Here you find calculated volume per atom and density for 12 crystals that contain carbon. The method is r2SCAN, and the program is VASP. The mean atomic mass is taken from the formula. It is not a result of the calculations.

```
crystal,structure,volume per atom (Å³),mean atomic mass (u),density (g/cm³)
Ti3C2,P-3m1,12.1,33.5,4.61
Zn2C,antifluorite,11.5,47.6,6.90
Mo2C,Pbcn,12.4,68.0,9.07
Se2C,Cmce,31.1,56.7,3.02
LaC2,I4/mmm,17.1,54.3,5.28
SiC3,P-4m2,8.0,16.0,3.33
ZnAs2C,P-4m2,17.1,56.8,5.53
Sn5C,P3m1,28.7,100.9,5.83
Nb2SnC,P6_3/mmc,15.9,79.1,8.26
NbC,rock salt,11.2,52.5,7.75
CsC,CsCl type,32.7,72.5,3.69
SiC,P6_3mc,10.3,20.0,3.23
```

Compare the mean atomic mass and volume per atom columns. Mostly, where the mean atomic mass is higher, the volume per atom is larger too. The trend is not strict. For Nb2SnC the mean atomic mass is 79.1 u, for Se2C it is 56.7 u. So Nb2SnC has the higher mean atomic mass. But the volume per atom of Nb2SnC (15.9 Å³) is smaller than that of Se2C (31.1 Å³). Compare Mo2C with LaC2 as well. The mean atomic mass is 68.0 u for Mo2C and 54.3 u for LaC2. So Mo2C has the higher mean atomic mass. But the volume per atom of Mo2C (12.4 Å³) is smaller than that of LaC2 (17.1 Å³). This is a further exception. Of all crystals in the table, CsC has the largest volume per atom (32.7 Å³). SiC3 has the smallest volume per atom (8.0 Å³).